For 14 crystals that contain tungsten, the volume per atom, Fermi velocity, formation energy and density listed here were calculated with LDA, using Quantum ESPRESSO.

| crystal | volume per atom (Å³) | mean Fermi velocity (×10⁵ m/s) | formation energy (eV/atom) | density (g/cm³) |
|---|---|---|---|---|
| WAs (I4_1md) | 15.8 | 4.159 | 0.102 | 13.6 |
| TaWMo (Fmm2) | 15.8 | 8.059 | −0.088 | 16.2 |
| NbWMo (Fmm2) | 15.8 | 8.249 | −0.073 | 13.1 |
| NbW3 (P4/mmm) | 15.8 | 8.060 | −0.067 | 17.0 |
| AgW (Cmme) | 15.7 | 6.080 | 0.305 | 15.4 |
| ZrWSi2 (Pmmm) | 15.4 | 5.442 | −0.210 | 8.9 |
| WMo (CsCl type) | 15.2 | 6.566 | −0.016 | 15.3 |
| WMo2 (P-3m1) | 15.2 | 7.753 | −0.009 | 13.7 |
| PtWMo2 (P4/mmm) | 14.9 | 6.178 | −0.097 | 15.9 |
| WMoSiGe (Pmm2) | 14.8 | 4.249 | −0.116 | 10.6 |
| TiAlW2 (Heusler) | 14.8 | 3.040 | 0.185 | 12.4 |
| WGe2 (I4/mmm) | 14.6 | 4.714 | −0.033 | 12.5 |
| CoWSi (half-Heusler) | 13.6 | 2.299 | −0.164 | 11.0 |
| WC (rock salt) | 10.1 | 7.415 | 0.189 | 16.1 |

Between CoWSi and NbWMo lies the full spread in Fermi velocity, from 2.299 ×10⁵ m/s to 8.249 ×10⁵ m/s. Crystals with a higher density mostly have a higher Fermi velocity as well. One exception is PtWMo2: its density is higher than that of NbWMo (15.9 g/cm³ against 13.1 g/cm³), yet its Fermi velocity, 6.178 ×10⁵ m/s, is lower than that of NbWMo, 8.249 ×10⁵ m/s.